The table below lists the electronic permittivity and elastic constant C13 of 8 crystals of space group P4/mmm, as calculated with PBEsol in VASP.

```
crystal    electronic relative permittivity  C13 (GPa)
CsMg4P3                                 6.8       11.4
Sc2BiBrO4                               4.6       61.2
SrZrSeO2                                6.2       27.5
BaCaHf2O6                               4.6       77.8
LiAgCl2                                 4.3       34.8
Rb2MgZnF6                               2.4       50.4
Ba2TaGaO6                               5.2       99.8
La2ScAlO6                               5.3       99.3
```

Within this table, the elastic constant C13 and the electronic permittivity show no clear relation to each other. Averaged over the 5 crystals that contain oxygen, the elastic constant C13 is 73.1 GPa. For the others it is 32.2 GPa.